### Crystals of four elements and their effective hole mass and formation energy

The effective hole mass and formation energy given below for 13 crystals of four elements were obtained from r2SCAN+rVV10 calculations performed with VASP 6.6.1.

<table>
<tr><th>crystal</th><th>structure</th><th>hole mass (mₑ)</th><th>formation energy (eV/atom)</th></tr>
<tr><td>MgZrGe2O5</td><td>P3m1</td><td>4.149</td><td>-2.1109</td></tr>
<tr><td>LaLuAl2O6</td><td>P-3m1</td><td>2.021</td><td>-3.5023</td></tr>
<tr><td>NaLiTa2O6</td><td>Amm2</td><td>1.610</td><td>-2.9086</td></tr>
<tr><td>Li2MnSnS4</td><td>Pc</td><td>0.895</td><td>-1.1305</td></tr>
<tr><td>W2TeSe2S</td><td>Pm</td><td>0.891</td><td>-0.5379</td></tr>
<tr><td>ScGeSbS4</td><td>R3m</td><td>0.651</td><td>-0.9469</td></tr>
<tr><td>HfSi4GeN8</td><td>R3m</td><td>0.643</td><td>-1.0122</td></tr>
<tr><td>TiSn2Se4S2</td><td>P-3m1</td><td>0.481</td><td>-0.7611</td></tr>
<tr><td>HfTiPb2O6</td><td>Fm-3m</td><td>0.463</td><td>-2.7755</td></tr>
<tr><td>GeSb2Te2Se2</td><td>R3m</td><td>0.378</td><td>-0.1516</td></tr>
<tr><td>AsPTe2Se</td><td>R3m</td><td>0.242</td><td>0.0508</td></tr>
<tr><td>BiSbTe2S</td><td>R3m</td><td>0.175</td><td>-0.2828</td></tr>
<tr><td>Al2Ga2Sb3P</td><td>Cmm2</td><td>0.166</td><td>-0.2590</td></tr>
</table>

Across the table, the formation energy is highest for AsPTe2Se (0.0508 eV/atom) and lowest for LaLuAl2O6 (-3.5023 eV/atom). The effective hole mass and the formation energy are inversely correlated in this set: a larger effective hole mass is mostly accompanied by a lower formation energy. A comparison of W2TeSe2S and HfTiPb2O6 runs against this tendency. W2TeSe2S has the larger effective hole mass of the two (0.891 mₑ against 0.463 mₑ), while its formation energy (-0.5379 eV/atom) is higher than that of HfTiPb2O6 (-2.7755 eV/atom).